I ran PBE calculations in SIESTA 5.4.2 for 12 crystals of space group Pm that contain tellurium, and the table collects their lattice parameter b, volume per atom and band gap.

| crystal | b (Å) | volume per atom (Å³) | band gap (eV) |
|---|---|---|---|
| Pt2Te2SeS | 3.90 | 22.872 | 0.00 |
| Pd2Te2SeS | 3.91 | 22.075 | 0.00 |
| Zn8TeSe2S5 | 3.99 | 22.564 | 0.79 |
| Zn3GeTeSe2S | 4.06 | 24.999 | 0.83 |
| Zn8Te3Se2S3 | 4.14 | 24.922 | 0.89 |
| MgZn3TeSe2S | 4.15 | 25.589 | 0.67 |
| Zn3HgTeSe2S | 4.18 | 26.302 | 0.00 |
| InSbTe2Se | 4.26 | 31.175 | 0.00 |
| Mg3CdNi2Te6 | 4.41 | 30.614 | 0.00 |
| Mg3CdCo2Te6 | 4.47 | 31.848 | 0.00 |
| Mg3CdCu2Te6 | 4.47 | 31.657 | 0.00 |
| MgCdHg2Te4 | 4.69 | 36.286 | 0.30 |

Crystals with a larger lattice parameter b mostly have a larger volume per atom as well, though not in every case. Pd2Te2SeS does not fit the trend. Compared with Pt2Te2SeS, its lattice parameter b is larger (3.91 Å against 3.90 Å), while its volume per atom is smaller (22.075 Å³ against 22.872 Å³). The largest lattice parameter b in the table belongs to MgCdHg2Te4 (4.69 Å), the smallest to Pt2Te2SeS (3.90 Å). With PBE, the calculated band gaps usually come out smaller than the measured values.